**Comparing band gaps in crystals of space group Amm2**

The table below collects the band gaps for 10 crystals of space group Amm2, computed with WC in ABINIT. One thing to keep in mind is that the structures were relaxed beforehand with a different method, r2SCAN. The mean atomic mass column isn't a calculated result, since it simply follows from the formula. Here the method is WC, and its band gaps are usually smaller than measured ones.

| crystal | band gap (eV) | mean atomic mass (u) |
|---|---|---|
| MgSiSb2O8 | 1.1 | 35.33 |
| Si7C | 0.0 | 26.08 |
| CaTiO3 | 2.3 | 27.19 |
| IrRu5WMo | 0.0 | 122.17 |
| MgSiP2O8 | 3.6 | 20.19 |
| Si5Ge3 | 0.2 | 44.79 |
| Cu5IrWMo | 0.0 | 98.72 |
| Si5Sn3 | 0.0 | 62.07 |
| VIn2PO8 | 2.8 | 36.63 |
| Si3Ge4Sn | 0.0 | 61.69 |

Split the table into the 4 crystals that contain oxygen and the others, and the mean band gap is 2.5 eV for the first group and 0.0 eV for the second. Most of the time, the crystal with the higher mean atomic mass is the one with the smaller band gap. One exception is Si5Ge3 against Si7C: Si5Ge3 has the higher mean atomic mass (44.79 u against 26.08 u), yet its band gap is larger, 0.2 eV against 0.0 eV.